The table lists the minimum direct gaps of 8 crystals of three elements, calculated with OFR2 in VASP 6.6.1. Before these calculations, each structure was relaxed with r2SCAN. Mean atomic mass comes from the formula alone, not from the calculations.

```json
[
  {"crystal": "SiGe2C3 (P3m1)", "mean atomic mass (u)": 35, "minimum direct gap (eV)": 3.295},
  {"crystal": "ZnGa2O4 (spinel)", "mean atomic mass (u)": 38, "minimum direct gap (eV)": 2.771},
  {"crystal": "LiInS2 (I-42d)", "mean atomic mass (u)": 46, "minimum direct gap (eV)": 2.340},
  {"crystal": "NaInS2 (I-42d)", "mean atomic mass (u)": 50, "minimum direct gap (eV)": 2.122},
  {"crystal": "Ga3In2P5 (R3m)", "mean atomic mass (u)": 59, "minimum direct gap (eV)": 0.908},
  {"crystal": "TiNiGe (half-Heusler)", "mean atomic mass (u)": 60, "minimum direct gap (eV)": 1.529},
  {"crystal": "Zn2Cd3Te5 (R3m)", "mean atomic mass (u)": 111, "minimum direct gap (eV)": 0.887},
  {"crystal": "Lu2SnTe (I-42d)", "mean atomic mass (u)": 149, "minimum direct gap (eV)": 0.484}
]
```

Of all entries, SiGe2C3 has the largest minimum direct gap, at 3.295 eV, and Lu2SnTe the smallest, at 0.484 eV. Crystals with a larger minimum direct gap mostly have a lower mean atomic mass. An exception: TiNiGe, with minimum direct gap 1.529 eV, has a mean atomic mass of 60 u, while Ga3In2P5, with minimum direct gap 0.908 eV, has 59 u. So TiNiGe has the larger minimum direct gap, but its mean atomic mass is higher.